**Calculated values of effective electron mass and effective hole mass, sheets that contain sulfur**

The table lists the effective electron mass and effective hole mass of 9 sheets that contain sulfur, calculated with GLLB-SC in GPAW. Geometries come from a prior relaxation with r2SCAN.

```
crystal     electron mass (mₑ)  hole mass (mₑ)
Ga4TeSe2S                0.228            0.23
Al8Te4SeS3               0.541            0.23
Al4TeSe2S                0.498            0.27
In4TeSe2S                0.222            0.28
In4TeSeS2                0.241            0.30
WSeS                     0.303            0.40
W2Se3S                   0.319            0.42
Sn2SeS3                  0.379            0.51
W3SeS5                   0.303            1.86
```

The data give no clear connection between effective hole mass and effective electron mass. The effective electron mass ranges from 0.222 mₑ for In4TeSe2S to 0.541 mₑ for Al8Te4SeS3.